# Table of elastic constant C13, volume per atom and shear modulus: crystals of space group I4/mmm

Calculated values of elastic constant C13, volume per atom and shear modulus follow for 10 crystals of space group I4/mmm. Method: MACE-MPA-0. Program: MACE.

| crystal | C13 (GPa) | volume per atom (Å³) | shear modulus (GPa) |
|---|---|---|---|
| Mg4Bi2O | 25 | 20.298 | 27 |
| HoOs2Sn2 | 133 | 21.620 | 36 |
| Ti2InCu | 95 | 16.982 | 42 |
| La2CoO4 | 107 | 13.761 | 56 |
| HfMn4Al8 | 49 | 14.384 | 78 |
| Ni2Pd | 159 | 12.522 | 81 |
| NbAs2 | 87 | 16.933 | 89 |
| Co2NiCu | 145 | 11.181 | 94 |
| Zr3RuN4 | 149 | 11.585 | 95 |
| Ta2NbC3 | 190 | 11.273 | 205 |

Crystals with a higher shear modulus mostly have a smaller volume per atom. One exception: NbAs2 has a higher shear modulus than La2CoO4, 89 GPa against 56 GPa, but a larger volume per atom, 16.933 Å³ against 13.761 Å³. Ta2NbC3 has the highest shear modulus in the table, at 205 GPa, and Mg4Bi2O the lowest, at 27 GPa.